Tabulated are calculated volume per atom, density of states near the Fermi level and formation energy (PBEsol, the unnamed code) for 13 crystals that contain hafnium.

| crystal | volume per atom (Å³) | DOS within 0.2 eV of the Fermi level (states/eV per atom) | formation energy (eV/atom) |
|---|---|---|---|
| Zr3Hf (Cu3Au type) | 22.1 | 1.4 | 0.04 |
| HfTiSi (R3m) | 18.6 | 0.4 | -0.23 |
| HfVSi2 (P2_1/m) | 14.9 | 0.6 | -0.61 |
| HfRuWC (P-6m2) | 13.6 | 0.5 | -0.29 |
| HfWMoC2 (R3m) | 12.4 | 0.7 | -0.24 |
| Zr3HfCN3 (Amm2) | 11.9 | 0.3 | -1.71 |
| HfTiSnN3 (I4mm) | 11.6 | 0.4 | -0.93 |
| Hf2TaC2N (P3m1) | 11.6 | 0.3 | -1.16 |
| ZrHf2Nb2N5 (Imm2) | 11.1 | 0.4 | -1.61 |
| ZrHf2WN4 (P3m1) | 11.1 | 0.4 | -1.39 |
| ZrHfNb2N4 (I-4m2) | 11.0 | 0.4 | -1.53 |
| HfTa3CN3 (Amm2) | 10.9 | 0.3 | -1.19 |
| Hf2Ti2VN5 (Imm2) | 10.1 | 0.5 | -1.71 |

The volume per atom ranges from 10.1 Å³ for Hf2Ti2VN5 to 22.1 Å³ for Zr3Hf. Formation energy and volume per atom tend to increase together across the table. Compared with Zr3HfCN3, HfTa3CN3 has a higher formation energy, -1.19 eV/atom against -1.71 eV/atom, but a smaller volume per atom, 10.9 Å³ against 11.9 Å³. Averaged over the 8 crystals that contain nitrogen, the volume per atom is 11.2 Å³. The remaining crystals average 16.3 Å³.